Calculated bulk modulus, mean nearest-neighbour distance, elastic constant C44 and minimum optical phonon frequency of crystals that contain hafnium

For 6 crystals that contain hafnium, we calculated the bulk modulus, mean nearest-neighbour distance, elastic constant C44 and minimum optical phonon frequency with MACE-MPA-0+D3(BJ), using MACE. The results are collected in the table below.

| crystal | structure | bulk modulus (GPa) | mean nearest-neighbour distance (Å) | C44 (GPa) | min. optical phonon at Γ (cm⁻¹) |
|---|---|---|---|---|---|
| ZrHf3O8 | R-3m | 254.23 | 2.18 | 181.0 | 78 |
| Hf2SiGeO8 | I-4 | 233.52 | 1.79 | 82.9 | 135 |
| Sr2HfPbO6 | P4/m | 138.65 | 2.19 | 76.7 | -38 |
| BaHfAs2O8 | P-3m1 | 64.90 | 1.83 | 38.4 | -69 |
| ZrHfSeS3 | P3m1 | 40.49 | 2.57 | 8.0 | 23 |
| Zr2Hf3Se10 | P-3m1 | 30.61 | 2.68 | 12.0 | 13 |

At the top end of the bulk modulus values sits ZrHf3O8 with 254.23 GPa. At the bottom end is Zr2Hf3Se10 with 30.61 GPa. Broadly, where the elastic constant C44 is higher, the bulk modulus is higher too. Zr2Hf3Se10 and ZrHfSeS3 run against this pattern. Zr2Hf3Se10 has the higher elastic constant C44 (12.0 GPa vs. 8.0 GPa), and still its bulk modulus, 30.61 GPa, is lower than the 40.49 GPa found for ZrHfSeS3. We list imaginary phonon frequencies as negative numbers in the table. Any negative entry therefore shows that the structure is unstable in this form.